### The outward shift of the neighbours and maximum shift of a host atom of platinum vacancies

Each row of the table is one of 9 platinum vacancies. The outward shift of the neighbours and maximum shift of a host atom are given for each. The calculations used PBE and were run in the unnamed plane-wave code.

```
crystal    crystal structure                                                defect  mean outward shift of neighbours (Å)  max. shift of a host atom (Å)
Pt2Si3              P6_3/mmc                          Pt vacancy, cell of 29 atoms                                 -0.14                           0.75
CoPt3Si4                  Pm            Pt vacancy (site 2 of 3), cell of 31 atoms                                 -0.13                           0.30
Pt8Si5Ge3                 Pm            Pt vacancy (site 1 of 6), cell of 31 atoms                                 -0.10                           0.29
YPtSb           half-Heusler                          Pt vacancy, cell of 47 atoms                                 -0.07                           0.17
PdPtGe2               Pmn2_1                          Pt vacancy, cell of 31 atoms                                 -0.07                           0.17
Au3Pt5                I4/mmm  Pt vacancy (next to 4 Au and 8 Pt), cell of 31 atoms                                 -0.05                           0.13
Al3Pt2                 P-3m1                          Pt vacancy, cell of 44 atoms                                 -0.02                           0.09
MnPt3             Cu3Au type                          Pt vacancy, cell of 31 atoms                                 -0.05                           0.06
FePt                    R-3m                          Pt vacancy, cell of 31 atoms                                 -0.05                           0.06
```

In this table, 3 crystals contain silicon. Their mean maximum shift of a host atom is 0.45 Å. The remaining crystals average 0.11 Å. Now compare maximum shift of a host atom and outward shift of the neighbours. Crystals with a larger maximum shift of a host atom mostly have a smaller outward shift of the neighbours. This is a tendency, not a strict rule. The trend does not hold for every pair. Compare the Pt vacancy in Al3Pt2 with the Pt vacancy in MnPt3. The maximum shift of a host atom of the Pt vacancy in Al3Pt2 is 0.09 Å, that of the Pt vacancy in MnPt3 is 0.06 Å. But the outward shift of the neighbours of the Pt vacancy in Al3Pt2 is larger, at -0.02 Å against -0.05 Å.